Here are 10 films that contain arsenic with their ionisation energy and electron affinity, all calculated with PBEsol in SIESTA. Before these calculations, PBE serves to relax the crystal structures.

```
crystal            crystal structure                    film  ionisation energy (eV)  electron affinity (eV)
AlGaAsN(11-20)                  P3m1                   5.4 Å                   5.093                    4.63
Al5SbAsP3(100)                     –  8 Å, Sb at the surface                   5.274                    4.11
Al6Sb2AsP3(100)                   C2                   6.1 Å                   5.223                    4.87
CdPb2As2(100)                 Cmc2_1                   4.5 Å                   3.793                    2.96
GaAlAs2(11-20)                  P3m1                   6.1 Å                   5.361                    4.42
BaRu2As2(101)                 I4/mmm                   4.0 Å                   3.983                    3.92
Al5As2P3(100)                      –  8 Å, As at the surface                   5.459                    4.18
Ga4As3P(11-20)                   R3m                   8.0 Å                   5.008                    3.87
AlIn2Sb2As(11-20)               P3m1                   9.0 Å                   4.708                    3.75
GaAs(110)                zinc blende                  12.2 Å                   4.871                    3.96
```

The ionisation energy ranges from 3.793 eV for CdPb2As2(100) up to 5.459 eV for Al5As2P3(100). I see a tendency for the electron affinity to be larger in crystals whose ionisation energy is higher. Compare Al5As2P3(100) with Al6Sb2AsP3(100). The ionisation energy is 5.459 eV for Al5As2P3(100) and 5.223 eV for Al6Sb2AsP3(100). The electron affinity is 4.18 eV and 4.87 eV. So Al5As2P3(100) has the higher ionisation energy and yet the smaller electron affinity. Al5SbAsP3(100) and AlGaAsN(11-20) break the trend too: Al5SbAsP3(100) has the higher ionisation energy (5.274 eV against 5.093 eV), yet its electron affinity of 4.11 eV is smaller than the 4.63 eV of AlGaAsN(11-20).